**Boron vacancies in crystals that contain carbon compared by density of states near the Fermi level, defect formation energy and maximum shift of a host atom**

For 7 boron vacancies in crystals that contain carbon, the density of states near the Fermi level, defect formation energy and maximum shift of a host atom given here were computed with PBEsol, using VASP.

```
crystal   crystal structure                                                                 defect  DOS within 0.4 eV of the Fermi level (states/eV per atom)  defect formation energy (eV)  max. shift of a host atom (Å)
ScBC               P6_3/mmc                                            B vacancy, cell of 23 atoms                                                       0.22                         2.465                           0.08
YB2C2                P4/mbm                                            B vacancy, cell of 39 atoms                                                       0.15                         3.067                           0.21
LaNi2B2C             I4/mmm                                            B vacancy, cell of 29 atoms                                                       0.35                         3.090                           0.05
YNi2B2C              I4/mmm                                            B vacancy, cell of 29 atoms                                                       0.32                         2.275                           0.23
MgBC                  P-6m2                                            B vacancy, cell of 35 atoms                                                       0.14                         1.886                           0.28
CsB3C5                 Amm2                      B vacancy (next to 2 B and 1 C), cell of 35 atoms                                                       0.16                         2.223                           0.16
Sc2BC2               I4/mmm  B vacancy, −0.75% biaxial strain in the (001) plane, cell of 24 atoms                                                       0.37                         3.860                           0.22
```

The highest density of states near the Fermi level in the set belongs to the B vacancy in Sc2BC2 (0.37 states/eV per atom), and the lowest belongs to the B vacancy in MgBC (0.14 states/eV per atom). The density of states near the Fermi level and the defect formation energy move largely in step, and a higher defect formation energy is found mostly among the crystals whose density of states near the Fermi level is higher. Compare the B vacancy in YNi2B2C with the B vacancy in YB2C2. The former has the higher density of states near the Fermi level, 0.32 states/eV per atom against 0.15 states/eV per atom, but its defect formation energy is lower, 2.275 eV against 3.067 eV.

The energies listed are for neutral defects, with atoms exchanged against the pure elements.